Runs in GPAW 26.7.0 with HSE06@PBE gave the ionisation energy, band gap and electron affinity of the 17 films that contain aluminium listed in the table. Geometry: relaxed with PBE prior to the calculations recorded here.

```
crystal            crystal structure                     film  ionisation energy (eV)  band gap (eV)  electron affinity (eV)
AlGaO3(100)                        –  12 Å, Al at the surface                     8.2          4.738                    3.45
AlH3(11-20)                     R-3c                    4.5 Å                     7.1          4.127                    2.96
AlIn2AsP2(100)                  Imm2                    4.2 Å                     5.9          2.588                    3.35
AlGaSe3(010)                      Cc                   10.3 Å                     6.6          2.578                    3.98
Al2AsP(11-20)                   P3m1                    7.9 Å                     6.1          2.518                    3.56
AlP(110)                 zinc blende                    7.8 Å                     6.2          2.179                    4.07
Al2GaInN4(11-20)                P3m1                    4.9 Å                     6.1          2.079                    4.05
Al5B5Sb2N8(11-20)                  –   7 Å, Sb at the surface                     5.4          1.838                    3.59
AlGaInAs3(11-20)                P3m1                    8.3 Å                     5.5          1.763                    3.70
AlAs(110)                zinc blende                   22.3 Å                     5.7          1.640                    4.09
AlAuO2(11-20)               P6_3/mmc                    7.3 Å                     5.3          1.619                    3.65
AlSb(10-10)                 wurtzite                   11.4 Å                     5.1          1.598                    3.55
AlIn2As3(100)                  I-4m2                    8.5 Å                     5.3          1.565                    3.78
AlGa5As6(010)                     Cm                   18.3 Å                     5.3          1.424                    3.89
Al2GaAsP2(010)                  Imm2                    5.9 Å                     5.7          0.963                    4.72
Al2GaAs3(100)                  I-4m2                    6.1 Å                     5.6          0.959                    4.69
GaAlSb2(11-20)                   R3m                    6.6 Å                     5.0          0.569                    4.46
```

- Crystals with a larger band gap mostly had a smaller electron affinity.
- AlGaSe3(010) and AlSb(10-10) were one exception. Although AlGaSe3(010) had the larger band gap (2.578 eV, against 1.598 eV for AlSb(10-10)), its electron affinity of 3.98 eV was larger than the 3.55 eV of AlSb(10-10).
- The comparison of AlP(110) with AlAuO2(11-20) likewise gave an exception. With 2.179 eV, AlP(110) had the larger band gap (1.619 eV for AlAuO2(11-20)), but its electron affinity (4.07 eV) was larger than that of AlAuO2(11-20) (3.65 eV).
- Al2GaAsP2(010) came out with the largest electron affinity (4.72 eV), while AlH3(11-20) had the smallest electron affinity (2.96 eV).